**Volume per atom and Fermi velocity of crystals of space group F-43m from calculation**

The table below gives the volume per atom and Fermi velocity for 8 crystals of space group F-43m. All values were obtained from PBE calculations carried out in GPAW 26.7.0.

```json
[
  {"crystal": "Ni2AuSn", "volume per atom (Å³)": 15.29, "mean Fermi velocity (×10⁵ m/s)": 5.72},
  {"crystal": "NiAu2Sn", "volume per atom (Å³)": 17.49, "mean Fermi velocity (×10⁵ m/s)": 6.09},
  {"crystal": "GaNiCuAg", "volume per atom (Å³)": 13.79, "mean Fermi velocity (×10⁵ m/s)": 7.78},
  {"crystal": "Li2AuGe", "volume per atom (Å³)": 15.29, "mean Fermi velocity (×10⁵ m/s)": 9.58},
  {"crystal": "TiNiCu2", "volume per atom (Å³)": 12.74, "mean Fermi velocity (×10⁵ m/s)": 3.17},
  {"crystal": "CoNi2Ru", "volume per atom (Å³)": 11.99, "mean Fermi velocity (×10⁵ m/s)": 1.85},
  {"crystal": "GaNiCuPd", "volume per atom (Å³)": 13.10, "mean Fermi velocity (×10⁵ m/s)": 5.52},
  {"crystal": "InNiCuAg", "volume per atom (Å³)": 15.45, "mean Fermi velocity (×10⁵ m/s)": 7.99}
]
```

The volume per atom ranges from 11.99 Å³ for CoNi2Ru to 17.49 Å³ for NiAu2Sn. For the majority of entries, a crystal whose volume per atom is larger than that of another also has a higher Fermi velocity. This trend is not without exceptions. NiAu2Sn has a larger volume per atom than Li2AuGe (17.49 Å³ against 15.29 Å³), yet its Fermi velocity is lower (6.09 ×10⁵ m/s against 9.58 ×10⁵ m/s).